Table of Fermi velocity, product of resistivity and mean free path and density of states near the Fermi level for crystals that contain tungsten

Calculated data: Fermi velocity, product of resistivity and mean free path and density of states near the Fermi level of 9 crystals that contain tungsten. Method: PBEsol. Program: the unnamed code. Mean atomic mass comes from the formula alone, not from the calculations.

| crystal | structure | mean Fermi velocity (×10⁵ m/s) | resistivity × mean free path (×10⁻¹⁶ Ω m²) | mean atomic mass (u) | DOS within 0.2 eV of the Fermi level (states/eV per atom) |
|---|---|---|---|---|---|
| TaRhW2 | P4/mmm | 4.11 | 6.478 | 163 | 1.018 |
| VWCN | R3m | 4.61 | 8.905 | 65 | 0.441 |
| TaWN2 | Imm2 | 5.63 | 10.251 | 98 | 0.336 |
| RuW3 | Cu3Au type | 5.93 | 4.945 | 163 | 0.954 |
| TaNb2W | F-43m | 6.15 | 4.842 | 138 | 1.044 |
| NbW | Cmme | 6.33 | 7.375 | 138 | 0.614 |
| NbWMo2 | P4/mmm | 7.31 | 7.403 | 117 | 0.478 |
| TaW2Mo | P4mm | 7.52 | 8.564 | 161 | 0.421 |
| TaW3 | P4/mmm | 7.72 | 8.939 | 183 | 0.366 |

The highest density of states near the Fermi level is that of TaNb2W, at 1.044 states/eV per atom. The lowest density of states near the Fermi level is that of TaWN2, at 0.336 states/eV per atom. Product of resistivity and mean free path and density of states near the Fermi level tend to move in opposite directions. Where the product of resistivity and mean free path is larger, the density of states near the Fermi level is mostly lower. TaRhW2 goes against this: its product of resistivity and mean free path is larger than that of RuW3 (6.478 ×10⁻¹⁶ Ω m² against 4.945 ×10⁻¹⁶ Ω m²), yet its density of states near the Fermi level is higher (1.018 states/eV per atom against 0.954 states/eV per atom).